**Table of tin-doped crystals with distance to the site's neighbours and change in volume per atom**

This table holds distance to the site's neighbours and change in volume per atom of 9 tin-doped crystals. None of it is measured. I calculated everything with SevenNet-0 in SevenNet 0.13.0.

| crystal | crystal structure | defect | mean distance to neighbours (Å) | change in volume (%) |
|---|---|---|---|---|
| Zr3CN2 | P-3m1 | Sn-doped, cell of 24 atoms | 2.460 | 0.8 |
| BiFeO3 | R3c | Sn-doped, cell of 30 atoms | 2.138 | −1.1 |
| Ge | P6_3/mmc | Sn-doped, cell of 32 atoms | 2.620 | 1.6 |
| Al4Ga4As5P3 | Pm | Sn-doped, cell of 32 atoms | 2.591 | 1.2 |
| AlB5Sb6 | P3m1 | Sn-doped, cell of 48 atoms | 2.732 | 2.7 |
| Ti5Al2C3 | R-3m | Sn-doped, cell of 40 atoms | 3.009 | 0.7 |
| Na6HgSb | P-6m2 | Sn-doped, cell of 48 atoms | 3.406 | 0.0 |
| YAlO3 | R32 | Sn-doped, cell of 40 atoms | 2.205 | 2.5 |
| AlIn5As2P4 | Cm | Sn-doped, cell of 36 atoms | 2.613 | 0.1 |

Sorting by distance to the site's neighbours gives no clear order in the change in volume per atom. Sn-doped Na6HgSb has the largest distance to the site's neighbours in the table, 3.406 Å. Sn-doped BiFeO3 has the smallest, 2.138 Å.